This table holds calculated densities of states near the Fermi level for 18 crystals of space group P4mm. I ran the calculations in SIESTA 5.4.2 at the PBEsol level. I had relaxed the crystal structures with PBE before these calculations. I did not calculate the mean atomic mass. It follows directly from the formula of each crystal.

```
crystal      DOS within 0.2 eV of the Fermi level (states/eV per atom)  mean atomic mass (u)
WMoSi2Ge2                                                         0.16                 80.20
ZrHfCu2Si4                                                        0.40                 63.64
Al5NiPt2Ru2                                                       0.41                 78.59
AlNi2Sb                                                           0.42                 66.53
NaNb2BiO6                                                         0.44                 51.38
NbCrW2P2                                                          0.54                 95.75
VAlSi2S2                                                          0.58                 33.04
SrMn2Si2                                                          0.59                 50.73
TiAlCu2                                                           0.65                 50.49
TaAlCoCu                                                          0.65                 82.60
CoRuSi2                                                           0.65                 54.04
TiAlCoCu                                                          0.72                 49.33
Fe2Co3Ag3                                                         0.80                 76.51
MnFeCoNi                                                          0.84                 57.10
FeCo2Pd                                                           0.87                 70.03
Mn2Fe2Ni5Pt                                                       1.01                 71.01
Fe2Ag3Pd3                                                         1.30                 94.32
FePdRh2                                                           1.45                 92.02
```

Knowing the density of states near the Fermi level of a crystal in this table tells little about its mean atomic mass. The density of states near the Fermi level ranges from 0.16 states/eV per atom for WMoSi2Ge2 to 1.45 states/eV per atom for FePdRh2.